Here you will find 6 crystals with the zinc-blende structure, each with its minimum direct gap, bulk modulus, shear modulus and lattice parameter a. None of these values are measured. They come from PBE+U calculations run in VASP 6.6.1.

| crystal | minimum direct gap (eV) | bulk modulus (GPa) | shear modulus (GPa) | a (Å) |
|---|---|---|---|---|
| CuBr | 1.8 | 36 | 12 | 5.760 |
| ZnSe | 1.5 | 57 | 28 | 5.701 |
| MgSe | 2.5 | 45 | 16 | 5.992 |
| CdSe | 0.5 | 45 | 15 | 6.202 |
| CuCl | 2.1 | 42 | 12 | 5.456 |
| CuI | 2.1 | 32 | 13 | 6.133 |

The 3 crystals that contain selenium have a mean shear modulus of 20 GPa. The others have a mean of 12 GPa. As a rule, the bulk modulus is higher where the shear modulus is higher. This is a tendency, not a strict law. Compare CuI with CuCl. Although CuI has the higher shear modulus (13 GPa, against 12 GPa), its bulk modulus of 32 GPa is lower than the 42 GPa of CuCl.